Degree of spin polarisation near the Fermi level and net spin moment per atom in a set of crystals that contain chromium

Below are the degree of spin polarisation near the Fermi level and net spin moment per atom of 11 crystals that contain chromium. They were calculated with RPBE. The program was SIESTA 5.4.2. The structures used here were not relaxed with the same method. Their relaxation had been done with PBE.

```json
[
  {"crystal": "Cr6CoRuN2", "structure": "P4/mmm", "degree of spin polarisation (%)": 7, "net moment per atom (μB)": 0.162},
  {"crystal": "VCrO3", "structure": "R-3", "degree of spin polarisation (%)": 100, "net moment per atom (μB)": 0.200},
  {"crystal": "MnCrO3", "structure": "R-3", "degree of spin polarisation (%)": 92, "net moment per atom (μB)": 0.200},
  {"crystal": "ZrTi3CrN5", "structure": "I4mm", "degree of spin polarisation (%)": 7, "net moment per atom (μB)": 0.244},
  {"crystal": "ZrCrRu2", "structure": "P4/mmm", "degree of spin polarisation (%)": 72, "net moment per atom (μB)": 0.570},
  {"crystal": "LaCrSO2", "structure": "P4/mmm", "degree of spin polarisation (%)": 94, "net moment per atom (μB)": 0.597},
  {"crystal": "CrCuAsI", "structure": "R3m", "degree of spin polarisation (%)": 100, "net moment per atom (μB)": 0.750},
  {"crystal": "CrAu4", "structure": "I4/m", "degree of spin polarisation (%)": 22, "net moment per atom (μB)": 0.810},
  {"crystal": "TaCrCo", "structure": "P3m1", "degree of spin polarisation (%)": 18, "net moment per atom (μB)": 1.079},
  {"crystal": "Cr2AsP", "structure": "P-6m2", "degree of spin polarisation (%)": 26, "net moment per atom (μB)": 1.177},
  {"crystal": "Cr3Se4", "structure": "C2/m", "degree of spin polarisation (%)": 100, "net moment per atom (μB)": 1.429}
]
```

The mean degree of spin polarisation near the Fermi level is 95 % for the 3 crystals that contain oxygen. It is 44 % for all other crystals. No clear link between the net spin moment per atom and the degree of spin polarisation near the Fermi level appears in this table.